The table below lists the band gap, electron affinity and ionisation energy of 10 films that contain oxygen, all calculated with PBE in VASP 6.6.1. The crystal structures were relaxed beforehand with PBEsol, not with the method used for these values.

| crystal | crystal structure | film | band gap (eV) | electron affinity (eV) | ionisation energy (eV) |
|---|---|---|---|---|---|
| ZrO2(100) | P4_2/nmc | 9.0 Å | 3.026 | 2.06 | 5.085 |
| Sc2O3(0001) | P-3m1 | 5.5 Å | 3.977 | 3.07 | 7.044 |
| Mg2CdO3(110) | I4/mmm | 8.9 Å | 1.481 | 3.10 | 4.578 |
| ZrHfO4(010) | Pc | 5.2 Å | 3.954 | 3.34 | 7.290 |
| HfTiO4(100) | – | 12 Å, O at the surface | 3.491 | 3.72 | 7.210 |
| TaNbO5(010) | Cm | 3.8 Å | 2.753 | 3.95 | 6.700 |
| Hf2Ti2TeO7(100) | – | 12 Å, Te at the surface | 0.493 | 4.60 | 5.093 |
| TiO2(001) | P2_1/c | 4.9 Å | 2.843 | 4.61 | 7.452 |
| Zr2SO3(100) | – | 10 Å, S at the surface | 1.416 | 5.15 | 6.567 |
| In2O3(0001) | P3_121 | 7.4 Å | 0.801 | 5.96 | 6.756 |

There is a general tendency for the electron affinity to be smaller when the band gap is larger, but it is a tendency, not a strict rule. ZrHfO4(010) and ZrO2(100) go against the trend. The band gap is larger for ZrHfO4(010) (3.954 eV versus 3.026 eV), but the electron affinity of ZrHfO4(010) (3.34 eV) is larger than that of ZrO2(100) (2.06 eV). Of all the entries, Hf2Ti2TeO7(100) has the smallest band gap (0.493 eV), while Sc2O3(0001) has the largest (3.977 eV).